## A computational survey of minimum direct gap and elastic constant C13 in crystals of space group P3m1

The table below summarises the minimum direct gap and elastic constant C13 of 9 crystals of space group P3m1. All values were obtained from rev-vdW-DF2 calculations performed in VASP.

| crystal | minimum direct gap (eV) | C13 (GPa) |
|---|---|---|
| Ag2PbPI | 0.7 | 29.23 |
| Ag2PbSbI | 0.6 | 26.78 |
| HfPtS4 | 1.4 | 14.23 |
| WMoSe2S2 | 1.4 | 11.45 |
| CdPb2Br6 | 2.2 | 10.44 |
| SnIBr | 1.8 | 10.23 |
| HfSnS4 | 1.7 | 10.09 |
| ZrHfS4 | 1.5 | 9.63 |
| CdPb2I6 | 2.0 | 8.93 |

- In broad terms, the elastic constant C13 tends to be lower where the minimum direct gap is larger.
- One exception is CdPb2Br6 relative to ZrHfS4. The minimum direct gap is 2.2 eV for CdPb2Br6 and 1.5 eV for ZrHfS4, but the elastic constant C13 of CdPb2Br6, 10.44 GPa, is higher than the 9.63 GPa of ZrHfS4.
- The elastic constant C13 is highest for Ag2PbPI, at 29.23 GPa, and lowest for CdPb2I6, at 8.93 GPa.
- Averaged over the 4 crystals that contain lead, the elastic constant C13 is 18.84 GPa. For the other crystals the mean is 11.13 GPa.